# Mean nearest-neighbour distance and density of states near the Fermi level of films with (111) faces

Listed here are 14 films with (111) faces with their mean nearest-neighbour distance and density of states near the Fermi level, as calculated with PBE in VASP 6.6.1.

```
crystal        crystal structure                     film  mean nearest-neighbour distance (Å)  DOS within 0.2 eV of the Fermi level (states/eV per atom)
Pd(111)                      fcc                    6.8 Å                               2.7870                                                      2.540
NiSi2(111)                     –  13 Å, Si at the surface                               2.3373                                                      0.329
Mo(111)                      bcc                    5.4 Å                               2.5246                                                      1.284
PdPt3(111)            Cu3Au type                   11.4 Å                               2.7830                                                      2.003
Li2Zn3Au(111)                  –  11 Å, Au at the surface                               2.5416                                                      0.310
Fe2Ni3(111)                    –  10 Å, Fe at the surface                               2.4875                                                      1.405
GaInAu(111)                    –   7 Å, In at the surface                               2.7194                                                      0.417
Sn(111)                        –   8 Å, Sn at the surface                               3.2908                                                      0.740
AlCu(111)                      –   8 Å, Al at the surface                               2.5681                                                      0.310
Cu(111)                        –  10 Å, Cu at the surface                               2.5583                                                      0.321
Au(111)                        –  12 Å, Au at the surface                               2.9396                                                      0.308
Ag(111)                      fcc                    4.8 Å                               2.9049                                                      0.296
Ru(111)                      fcc                   15.4 Å                               2.6438                                                      1.293
Ti(111)                        –  14 Å, Ti at the surface                               2.8160                                                      1.887
```

The highest density of states near the Fermi level in the table belongs to Pd(111) (2.540 states/eV per atom), the lowest to Ag(111) (0.296 states/eV per atom). Sorting the crystals by density of states near the Fermi level brings no clear order into their mean nearest-neighbour distance.